Values of minimum direct gap and ionisation energy obtained for films that contain sulfur

For 7 films that contain sulfur, the minimum direct gap and ionisation energy were calculated with PBE+D4 using VASP, and the results are given in the following table. These calculations were based on structures that had earlier been relaxed with PBEsol.

| crystal | crystal structure | film | minimum direct gap (eV) | ionisation energy (eV) |
|---|---|---|---|---|
| Cd2SeS(11-20) | R3m | 4.2 Å | 2.0 | 5.790 |
| ZnS(11-20) | wurtzite | 7.6 Å | 2.8 | 6.179 |
| Na2S(001) | Pnma | 8.3 Å | 1.9 | 3.776 |
| CaSO4(110) | F-43m | 12.0 Å | 4.8 | 7.305 |
| K3Ca3C3S2O7F3(11-20) | – | 8 Å, S at the surface | 3.4 | 5.532 |
| InS(001) | Pnnm | 5.9 Å | 1.0 | 5.438 |
| MgCdSeS(11-20) | R3m | 6.2 Å | 2.3 | 5.953 |

Crystals with a higher ionisation energy tended to have a larger minimum direct gap as well. This tendency did not hold for MgCdSeS(11-20) and K3Ca3C3S2O7F3(11-20). Although MgCdSeS(11-20) had the higher ionisation energy (5.953 eV against 5.532 eV), its minimum direct gap of 2.3 eV was smaller than the 3.4 eV of K3Ca3C3S2O7F3(11-20). The crystals K3Ca3C3S2O7F3(11-20) and InS(001) had nearly the same ionisation energy (5.532 eV and 5.438 eV) but clearly different values of minimum direct gap (3.4 eV and 1.0 eV). Of the crystals in the table, CaSO4(110) had the largest minimum direct gap, at 4.8 eV, and InS(001) the smallest, at 1.0 eV.